# Minimum direct gap, electron affinity and ionisation energy, films with (110) faces

Minimum direct gap, electron affinity and ionisation energy of 10 films with (110) faces, from RPBE calculations in Quantum ESPRESSO. Before these calculations, all structures were relaxed with PBEsol.

| crystal | crystal structure | film | minimum direct gap (eV) | electron affinity (eV) | ionisation energy (eV) |
|---|---|---|---|---|---|
| C(110) | diamond | 7.5 Å, H-capped | 2.05 | 1.1 | 3.14 |
| ScCoTe(110) | half-Heusler | 8.4 Å | 0.16 | 3.2 | 3.40 |
| CsF(110) | rock salt | 12.8 Å | 4.14 | 0.9 | 5.00 |
| NaBS2(110) | P2_1/c | 8.5 Å | 2.10 | 2.9 | 5.00 |
| CdTe(110) | zinc blende | 20.6 Å | 1.21 | 3.9 | 5.13 |
| CdSe(110) | zinc blende | 4.3 Å | 1.95 | 3.6 | 5.56 |
| ZrHfO4(110) | I4_1/a | 7.1 Å | 3.72 | 2.0 | 5.63 |
| ZnS(110) | zinc blende | 17.1 Å | 2.52 | 3.4 | 5.96 |
| TiO2(110) | I4_1/amd | 6.7 Å | 2.29 | 4.1 | 6.38 |
| YVO4(110) | I4_1/amd | 5.0 Å | 3.19 | 4.2 | 7.42 |

- Where electron affinity is larger, ionisation energy is mostly higher as well.
- ScCoTe(110) and ZrHfO4(110) go against this. ScCoTe(110) has the larger electron affinity (3.2 eV against 2.0 eV) but a lower ionisation energy (3.40 eV against 5.63 eV).
- The tendency also fails for CdTe(110) and ZnS(110): with a larger electron affinity than ZnS(110) (3.9 eV against 3.4 eV), CdTe(110) still has a lower ionisation energy (5.13 eV against 5.96 eV).
- Electron affinity is largest for YVO4(110) (4.2 eV) and smallest for CsF(110) (0.9 eV).